Calculated band gaps of crystals of three elements

In this section I turn to 17 crystals of three elements. Their band gaps, as listed below, come from calculations with PBE+D3(BJ) that I carried out in VASP. I did not relax the structures with the method used for the properties but beforehand, with r2SCAN. The column of mean atomic masses stands apart from the others: its values follow from the composition alone.

```
crystal   structure  mean atomic mass (u)  band gap (eV)
Zn2SiO4        Pbam                 31.83          2.433
Ba4Se3S5         P1                 78.88          1.237
Cs5NaSe3      P-62m                102.72          1.196
Al5AsP4        Imm2                 33.37          1.427
K3Ag3Bi2      P-6m2                107.36          0.000
LiZnAg2      P4/mmm                 72.02          0.000
CaZnF4       P4/mmm                 30.24          4.341
ZnGeP2        I-42d                 49.99          1.214
Mg4Se3S5         P1                 41.20          0.384
HgCdSe2      P4/mmm                117.74          0.000
Hg3TeS2        P3m1                132.25          0.000
Sr2SeS       P4/mmm                 71.57          2.326
NaHO         P2_1/m                 13.33          3.098
In4Te5S          Cm                112.93          0.561
ZnCdTe2      P4/mmm                108.25          0.000
Zn3CdTe4      Pm-3m                102.37          0.000
Si2Ge5C5         Pm                 39.95          0.000
```

Similar band gaps do not imply similar mean atomic masses, as Cs5NaSe3 and ZnGeP2 show: 1.196 eV and 1.214 eV in band gap, but 102.72 u and 49.99 u in mean atomic mass. Looking down the table, I see that the crystals with a larger band gap mostly show a lower mean atomic mass. A counterexample: Cs5NaSe3 (band gap 1.196 eV, mean atomic mass 102.72 u) and Si2Ge5C5 (band gap 0.000 eV, mean atomic mass 39.95 u). The band gap of Cs5NaSe3 is larger, yet its mean atomic mass is higher. Among the crystals that contain cadmium, of which there are 3, the band gap averages 0.000 eV, while among the rest it averages 1.301 eV.

Band gaps calculated with PBE+D3(BJ) are usually smaller than measured ones.